Computed density, mean nearest-neighbour distance and formation energy of crystals that contain aluminium

I computed density, mean nearest-neighbour distance and formation energy for 10 crystals that contain aluminium with PBEsol, using VASP 6.6.1. The results are in the table. Unlike the other columns, the mean atomic mass needs no calculation. The formula gives it.

| crystal | density (g/cm³) | mean nearest-neighbour distance (Å) | formation energy (eV/atom) | mean atomic mass (u) |
|---|---|---|---|---|
| Al2CuPt3 (P4/mmm) | 14.01 | 2.6061 | -0.78 | 117.1 |
| Nb3AlCuMo3 (R3) | 8.75 | 2.5550 | -0.05 | 82.1 |
| Al2InAs3 (Cmc2_1) | 4.45 | 2.4838 | -0.35 | 65.6 |
| Al4In2As5N (P3m1) | 4.50 | 2.3513 | -0.30 | 60.5 |
| Al2CuAg (Heusler) | 6.41 | 2.6664 | -0.03 | 56.3 |
| Sc2Zr2Al3 (P6/mmm) | 4.30 | 2.7979 | -0.42 | 50.5 |
| Y2Al2In3N7 (R3m) | 6.74 | 2.2618 | -0.72 | 48.2 |
| La3Al2RuO9 (Cmmm) | 7.10 | 2.0347 | -3.00 | 47.7 |
| LaAlO3 (R-3c) | 6.58 | 2.0158 | -3.45 | 42.8 |
| BaAl2RuO6 (R32) | 5.89 | 1.9358 | -1.99 | 38.8 |

The formation energy is highest for Al2CuAg, with -0.03 eV/atom, and lowest for LaAlO3, with -3.45 eV/atom. A larger mean nearest-neighbour distance tends to go with a higher formation energy, though not in every case. One exception: Al2CuPt3 has a larger mean nearest-neighbour distance than Al4In2As5N, 2.6061 Å against 2.3513 Å, but its formation energy is lower, -0.78 eV/atom against -0.30 eV/atom. The tendency fails likewise for Sc2Zr2Al3 and Nb3AlCuMo3. Of the two, Sc2Zr2Al3 has the larger mean nearest-neighbour distance (2.7979 Å versus 2.5550 Å), but its formation energy is lower, at -0.42 eV/atom versus -0.05 eV/atom. 3 crystals contain oxygen. Their formation energy averages -2.81 eV/atom, against -0.38 eV/atom for the remaining ones.